The table lists minimum direct gap and mean nearest-neighbour distance for 11 crystals that contain aluminium. All values were calculated with RPBE in SIESTA.

| crystal | structure | minimum direct gap (eV) | mean nearest-neighbour distance (Å) |
|---|---|---|---|
| AlN | NiAs type | 4.67 | 2.09 |
| LiAlO2 | P4_12_12 | 4.52 | 1.84 |
| YAlO3 | cubic perovskite | 3.51 | 2.02 |
| RbAlO2 | Fd-3m | 3.45 | 2.18 |
| AlGaO3 | C2/m | 3.09 | 1.83 |
| TaAlO4 | P-4m2 | 2.93 | 1.93 |
| Al4AsP3 | Cm | 1.84 | 2.41 |
| AlAs | zinc blende | 1.72 | 2.51 |
| Sc3Al2N5 | C2/m | 1.59 | 2.10 |
| AlInP2 | R3m | 1.44 | 2.45 |
| Al3Sb2As | Imm2 | 1.06 | 2.59 |

Al3Sb2As has the largest mean nearest-neighbour distance in the table, 2.59 Å. AlGaO3 has the smallest mean nearest-neighbour distance, 1.83 Å. Crystals with a larger mean nearest-neighbour distance tend to have a smaller minimum direct gap. AlN breaks the tendency. With 2.09 Å, its mean nearest-neighbour distance is larger than the 1.83 Å of AlGaO3. Its minimum direct gap of 4.67 eV is larger than the 3.09 eV of AlGaO3.